In this experiment 11 crystals that contain zinc were calculated with PET-OMat-S+D3(BJ) in UPET, and their volume per atom, density and maximum zone-centre phonon frequency without LO shift are set out below.

\begin{tabular}{lrrr}
\hline
crystal & volume per atom (Å³) & density (g/cm³) & max. phonon at Γ, no LO shift (cm⁻¹) \\
\hline
Cs2ZnPbBr6 (I4/m) & 34.8 & 4.9 & 170.8 \\
Zn3HgTe4 (P3m1) & 29.9 & 6.3 & 193.2 \\
CsZnSb (P-6m2) & 35.8 & 4.9 & 195.4 \\
Zn5Te2SeS2 (Imm2) & 23.4 & 5.1 & 293.9 \\
ZnCdSeS (P3m1) & 23.9 & 5.0 & 297.3 \\
Zn4TeSe2S (Pm) & 23.1 & 5.2 & 300.9 \\
KZnP (P6\_3/mmc) & 23.8 & 3.2 & 325.6 \\
ZnS (P6\_3mc) & 19.5 & 4.2 & 344.5 \\
MgZnO2 (P4/mmm) & 9.7 & 5.2 & 507.6 \\
Zn2BeSeS2 (P3m1) & 18.6 & 4.2 & 544.8 \\
ZnPbNCl (P3m1) & 22.4 & 6.0 & 701.0 \\
\hline
\end{tabular}

The maximum zone-centre phonon frequency without LO shift ranges from 170.8 cm⁻¹ for Cs2ZnPbBr6 to 701.0 cm⁻¹ for ZnPbNCl. Sorting the table by volume per atom shows the maximum zone-centre phonon frequency without LO shift decreasing for the most part. The tendency fails for ZnPbNCl relative to MgZnO2: the volume per atom is larger for ZnPbNCl (22.4 Å³, as against 9.7 Å³), whereas the maximum zone-centre phonon frequency without LO shift is higher (701.0 cm⁻¹, as against 507.6 cm⁻¹).